Computed volume per atom and maximum zone-centre phonon frequency without LO shift for crystals of space group Cmmm

This memo covers 16 crystals of space group Cmmm. Their volume per atom and maximum zone-centre phonon frequency without LO shift come from PET-OMat-S calculations run in UPET and are given in the table that follows. The mean atomic mass in the table is not a calculated result. It follows directly from the formula.

| crystal | volume per atom (Å³) | mean atomic mass (u) | max. phonon at Γ, no LO shift (cm⁻¹) |
|---|---|---|---|
| Zr2GaInN4 | 12.2 | 52.88 | 524 |
| MgCoF4 | 11.7 | 26.54 | 487 |
| ZnCoF4 | 12.2 | 33.38 | 484 |
| MgFeF4 | 12.1 | 26.02 | 482 |
| BaTaInSi2 | 23.5 | 97.85 | 381 |
| LiY2MgNi | 23.1 | 53.55 | 377 |
| Cr5Ni | 11.5 | 53.11 | 302 |
| MnFe2Co | 11.3 | 56.39 | 295 |
| CoNiCu2 | 11.3 | 61.18 | 283 |
| Al2AgAu | 17.4 | 89.70 | 280 |
| Ni9PdPt2 | 12.1 | 85.40 | 260 |
| VRe3 | 14.7 | 152.39 | 260 |
| CrCu5 | 12.3 | 61.62 | 255 |
| NbRe | 16.5 | 139.56 | 229 |
| In2CoAu | 20.4 | 121.39 | 212 |
| MnAu5 | 17.5 | 173.30 | 158 |

In most rows, a higher maximum zone-centre phonon frequency without LO shift is paired with a lower mean atomic mass. Treat this as a tendency, not a rule. A counterexample: BaTaInSi2 (maximum zone-centre phonon frequency without LO shift 381 cm⁻¹, mean atomic mass 97.85 u) and CoNiCu2 (maximum zone-centre phonon frequency without LO shift 283 cm⁻¹, mean atomic mass 61.18 u). The maximum zone-centre phonon frequency without LO shift of BaTaInSi2 is higher, yet its mean atomic mass is higher.

Zr2GaInN4 and MgFeF4 form a further exception. Zr2GaInN4 has 524 cm⁻¹ for its maximum zone-centre phonon frequency without LO shift and MgFeF4 has 482 cm⁻¹, so the maximum zone-centre phonon frequency without LO shift of Zr2GaInN4 is higher. Even so, Zr2GaInN4 has a mean atomic mass of 52.88 u, which is higher than the 26.02 u of MgFeF4. The 3 crystals that contain fluorine have a mean maximum zone-centre phonon frequency without LO shift of 484 cm⁻¹. The others average 294 cm⁻¹. Although the maximum zone-centre phonon frequency without LO shift of VRe3 (260 cm⁻¹) almost matches that of CrCu5 (255 cm⁻¹), the mean atomic mass does not: 152.39 u against 61.62 u. Of the crystals listed, Zr2GaInN4 has the highest maximum zone-centre phonon frequency without LO shift (524 cm⁻¹) and MnAu5 has the lowest maximum zone-centre phonon frequency without LO shift (158 cm⁻¹).